## Calculated estimated Vickers hardness, minimum direct gap and elastic constant C12 of crystals that contain phosphorus

The values of estimated Vickers hardness, minimum direct gap and elastic constant C12 in this table are calculated, not measured. They come from PBE runs in VASP for 8 crystals that contain phosphorus.

| crystal | structure | estimated Vickers hardness (GPa) | minimum direct gap (eV) | C12 (GPa) |
|---|---|---|---|---|
| AlGa3P4 | P-4m2 | 7.6 | 1.685 | 26.1 |
| Al2GaInP4 | P-4m2 | 6.5 | 1.650 | 29.1 |
| AlGaSbP | R3m | 5.6 | 0.293 | 35.5 |
| GaIn2P3 | P3m1 | 5.3 | 0.423 | 38.7 |
| GaBSbP | R3m | 9.3 | 1.074 | 39.7 |
| In4AsP3 | P-43m | 4.5 | 0.174 | 43.7 |
| Al4AsP3 | R3m | 6.8 | 2.254 | 48.9 |
| Al4As3P | I-42m | 6.3 | 1.501 | 51.9 |

Crystals with a larger minimum direct gap mostly have a higher estimated Vickers hardness as well. The tendency has exceptions. Compare Al2GaInP4 with GaBSbP. The minimum direct gap of Al2GaInP4 is larger, at 1.650 eV versus 1.074 eV. Its estimated Vickers hardness, at 6.5 GPa versus 9.3 GPa, is lower all the same. The 5 crystals that contain aluminium have a mean minimum direct gap of 1.477 eV. The others have a mean of 0.557 eV. Of all entries, Al4AsP3 shows the largest minimum direct gap (2.254 eV). The smallest minimum direct gap belongs to In4AsP3 (0.174 eV).